## Elastic constant C33, formation energy and volume per atom of crystals that contain tin

Here 8 crystals that contain tin are set side by side by their elastic constant C33, formation energy and volume per atom. Every value was computed with PET-OMat-S using UPET.

```
crystal,structure,C33 (GPa),formation energy (eV/atom),volume per atom (Å³)
CdSnSbP,R3m,61.3,-0.04,31.3
HgSnSe2,R-3m,65.8,-0.25,26.0
VGeSnC,P-4m2,115.0,0.55,18.6
GaNiSn,I4mm,53.8,-0.03,18.1
Zr3Sn3N8,R3,188.9,-0.57,15.9
Ni6Cu2PdSn3,P-3m1,265.5,-0.17,13.6
Ge2Sn3C9,R3m,195.6,0.99,12.1
Ge5SnN8,R-3m,420.3,0.08,10.8
```

In most cases, the crystals with the larger volume per atom turn out to be the ones with the lower elastic constant C33. The comparison between HgSnSe2 and GaNiSn breaks the pattern. The volume per atom is 26.0 Å³ for HgSnSe2 and 18.1 Å³ for GaNiSn, but the elastic constant C33 of HgSnSe2, 65.8 GPa, is higher than the 53.8 GPa found for GaNiSn. At one end of the range stands Ge5SnN8, whose elastic constant C33 of 420.3 GPa is the highest here. At the other end is GaNiSn, with 53.8 GPa.

The calculations leave aside whether these crystals can all be synthesised, and indeed some of them are known only on paper.